# Calculated elastic constant C33 and mean nearest-neighbour distance of crystals of space group P3m1

This brief covers 9 crystals of space group P3m1. Their elastic constant C33 and mean nearest-neighbour distance, as listed in the table, were calculated with PET-OMAD-S in UPET.

```
crystal,C33 (GPa),mean nearest-neighbour distance (Å)
GeSn2Pb4C,64.1,2.5796
TaWCO,481.2,2.0273
ZrHf2CN2,398.6,2.2444
TaNbN,395.7,2.1564
MgSnAs2,68.7,2.5829
MgHg3Se2S2,79.2,2.5540
TiWSeS,311.9,2.4541
Cu4Ag2AuSn,169.1,2.5876
Zn2HgTeSe2,95.7,2.4932
```

In terms of mean nearest-neighbour distance, Cu4Ag2AuSn (2.5876 Å) and TaWCO (2.0273 Å) mark the two ends of the range. In general, the mean nearest-neighbour distance is smaller where the elastic constant C33 is higher, although the trend is not strict. Cu4Ag2AuSn and GeSn2Pb4C run against this tendency. The elastic constant C33 of Cu4Ag2AuSn is higher (169.1 GPa against 64.1 GPa), yet its mean nearest-neighbour distance is larger (2.5876 Å against 2.5796 Å).